## Computed density, Young's modulus, longitudinal speed of sound and Poisson's ratio for a set of crystals of three elements

The following table reports calculated density, Young's modulus, longitudinal speed of sound and Poisson's ratio for 8 crystals of three elements, obtained with PET-MAD-S 1.6 in UPET 0.3.1.

```
crystal          density (g/cm³)  Young's modulus (GPa)  longitudinal speed of sound (km/s)  Poisson's ratio
CuAgBr2 (P-4m2)             5.27                     10                               2.903           0.4591
Na2AuSn (F-43m)             7.12                     50                               3.136           0.3133
Cd2TeSe (P-4m2)             5.59                     37                               3.271           0.3533
TaNbPd2 (Pmma)             12.26                    126                               4.483           0.3875
CaHgF4 (P4/nmm)             6.31                     82                               4.594           0.3516
Ru2SiGe (P2_1)              9.14                    180                               5.214           0.3068
TiWN2 (Pmm2)               10.93                    522                               7.261           0.1942
SiSnC2 (I-42d)              5.47                    317                               8.034           0.2011
```

The Young's modulus ranges from 10 GPa for CuAgBr2 to 522 GPa for TiWN2. The Young's modulus and the longitudinal speed of sound are positively correlated: where the Young's modulus is higher, the longitudinal speed of sound is usually higher too. Comparing Na2AuSn and Cd2TeSe shows a deviation from this behaviour, since Na2AuSn combines a higher Young's modulus (50 GPa against 37 GPa) with a longitudinal speed of sound that is lower (3.136 km/s against 3.271 km/s).